Below are mean nearest-neighbour distance, work function and surface energy for 9 films that contain germanium. All numbers come from our own LDA calculations in Quantum ESPRESSO.

```
crystal,crystal structure,film,mean nearest-neighbour distance (Å),work function (eV),surface energy (J/m²)
GePb(11-20),R-3m,6.9 Å,2.74,4.322,0.430
BaZrGe2(100),Pmn2_1,5.8 Å,2.75,3.193,0.820
CaZnBeGe2(100),P4/nmm,4.0 Å,2.44,4.130,1.073
MnCrGe2(110),Heusler,8.2 Å,2.49,4.807,1.232
Pt2SiGe(100),Pmn2_1,5.4 Å,2.39,5.054,1.652
Pd2Ge(10-10),P-62m,5.8 Å,2.46,4.993,1.740
Pd2Pt4Ge3(010),Amm2,5.8 Å,2.47,5.391,1.771
MnGe(001),P2_13,4.6 Å,2.35,4.660,1.835
TiNiGe(100),Pnma,9.2 Å,2.33,3.211,2.692
```

- The surface energy and the mean nearest-neighbour distance tend to move in opposite directions: a higher surface energy usually comes with a smaller mean nearest-neighbour distance.
- Pd2Pt4Ge3(010) and CaZnBeGe2(100) do not fit the tendency. With the higher surface energy (1.771 J/m² against 1.073 J/m²), Pd2Pt4Ge3(010) still has the larger mean nearest-neighbour distance (2.47 Å against 2.44 Å).
- For the surface energy, TiNiGe(100) leads the table with 2.692 J/m², and GePb(11-20) comes last with 0.430 J/m².